Crystals of space group P4/mmm: density and volume per atom

Listed are 8 crystals of space group P4/mmm together with their density and volume per atom. The values were calculated in the unnamed code with revPBE. While the other quantities are calculated, the mean atomic mass is fixed by the chemical formula.

| crystal | density (g/cm³) | mean atomic mass (u) | volume per atom (Å³) |
|---|---|---|---|
| MnPt | 13.44 | 125.0 | 15.4 |
| ZnNi | 8.33 | 62.0 | 12.4 |
| Zr3TiN4 | 6.67 | 47.2 | 11.7 |
| NiPt | 15.46 | 126.9 | 13.6 |
| NaBi | 6.42 | 116.0 | 30.0 |
| TaSbSe | 8.42 | 127.2 | 25.1 |
| TiO | 3.07 | 31.9 | 17.3 |
| FePt | 14.59 | 125.5 | 14.3 |

A tendency can be seen for the density to be higher in those crystals whose mean atomic mass is higher. TaSbSe and FePt illustrate that the relation is not strict: TaSbSe has the higher mean atomic mass of the two (127.2 u against 125.5 u), yet the lower density (8.42 g/cm³ against 14.59 g/cm³). A larger volume per atom, 25.1 Å³ against 14.3 Å³, makes TaSbSe less dense than FePt, although the atoms of TaSbSe are heavier on average.